Minimum direct gap and shortest interatomic distance across crystals that contain lithium

What the table holds is the minimum direct gap and shortest interatomic distance of 12 crystals that contain lithium, and every value comes from an r2SCAN calculation run in the unnamed code.

```
crystal              minimum direct gap (eV)  shortest distance (Å)
LiNbSe2 (P6_3/mmc)                       1.4                   2.62
Li3N (P6/mmm)                            1.7                   1.93
LiNbO3 (R-3c)                            3.1                   1.96
Li2S (Pn-3m)                             3.6                   2.26
LiH (rock salt)                          3.6                   2.00
LiAlH4 (I4_1/a)                          4.6                   1.63
LiI (rock salt)                          5.1                   3.01
CsLiBr2 (P4/nmm)                         5.2                   2.49
Li2O (antifluorite)                      6.2                   1.98
LiCl (rock salt)                         7.3                   2.56
LiF (CsCl type)                          9.6                   2.18
LiF (rock salt)                         10.3                   2.00
```

Nothing in the table has a minimum direct gap above that of LiF (rock salt), 10.3 eV, or below that of LiNbSe2, 1.4 eV. Sorting these crystals by shortest interatomic distance tells us nothing clear about their minimum direct gap. Now Li2O and LiF (rock salt) are almost equal in shortest interatomic distance, 1.98 Å and 2.00 Å, yet their minimum direct gap differs clearly, 6.2 eV against 10.3 eV.